Listed here are 9 crystals that contain platinum together with their elastic constant C12, transverse speed of sound and density, each obtained from a MACE-MPA-0 calculation in MACE 0.3.16.

```
crystal    structure  C12 (GPa)  transverse speed of sound (km/s)  density (g/cm³)
Cs2PtH6        Fm-3m       12.4                             1.359              4.3
PtS         P4_2/mmc       58.7                             1.655              9.9
YPtSn2        P4/mmm       81.7                             1.729              9.7
GaPt3     Cu3Au type      184.9                             1.897             17.7
GdPt3     Cu3Au type      144.2                             2.004             17.1
ScPt3     Cu3Au type      153.8                             2.277             16.1
Fe3Ni4Pt      P4/mmm       93.5                             2.925             10.4
Pt4SbP7           R3      117.8                             3.145              9.2
Co2Ni9Pt      P4/mmm      176.4                             3.170             10.2
```

GaPt3 shows the highest elastic constant C12 in the table (184.9 GPa), while the lowest belongs to Cs2PtH6 (12.4 GPa). Where the density is higher, the elastic constant C12 is mostly higher as well. PtS goes against this trend. Its density is higher than that of Pt4SbP7, 9.9 g/cm³ against 9.2 g/cm³. Yet its elastic constant C12 is lower, 58.7 GPa against 117.8 GPa. GdPt3 and Co2Ni9Pt form a further exception. The density of GdPt3 is higher (17.1 g/cm³ versus 10.2 g/cm³), while its elastic constant C12 (144.2 GPa) is lower than that of Co2Ni9Pt (176.4 GPa).